# Minimum direct gap and volume per atom computed for crystals of space group P-3m1 that contain oxygen

For 7 crystals of space group P-3m1 that contain oxygen, the table gives the minimum direct gap and volume per atom as calculated in VASP at the r2SCAN level.

```
crystal     minimum direct gap (eV)  volume per atom (Å³)
Ba3MgNb2O9                    3.479                  13.7
MgHfIn2O6                     1.918                  12.6
MgCd2O3                       1.205                  11.9
Sb2O3                         0.971                  14.0
GaAu2BiO4                     1.417                  14.7
BaSr2O3                       3.174                  18.5
InAu2BiO4                     1.692                  16.5
```

The minimum direct gap ranges from 0.971 eV for Sb2O3 to 3.479 eV for Ba3MgNb2O9. Sorting the rows by minimum direct gap leaves the volume per atom without any recognisable pattern.